We report the volume per atom, elastic constant C44 and net spin moment per atom of 8 crystals of space group P4/mmm. The values were obtained from PBEsol calculations in VASP 6.6.1.

| crystal | volume per atom (Å³) | C44 (GPa) | net moment per atom (μB) |
|---|---|---|---|
| MnAl2 | 15.587 | 77 | 0.40 |
| ZnNiPt2 | 13.360 | 105 | 0.09 |
| HfCrC2 | 10.506 | 154 | 0.38 |
| Sc2AlCo | 16.871 | 69 | 0.13 |
| FeCo2Ni | 10.574 | 128 | 1.58 |
| Mn2CoAu | 13.512 | 111 | 2.21 |
| FeCo2Pt3 | 13.079 | 141 | 1.26 |
| NiAg | 13.436 | 87 | 0.14 |

There is a tendency for the elastic constant C44 to be lower where the volume per atom is larger. Mn2CoAu and ZnNiPt2 run against this tendency. Mn2CoAu has the larger volume per atom of the two (13.512 Å³ against 13.360 Å³), yet its elastic constant C44 is higher (111 GPa against 105 GPa). The highest elastic constant C44 in the table belongs to HfCrC2, at 154 GPa, and the lowest elastic constant C44 to Sc2AlCo, at 69 GPa.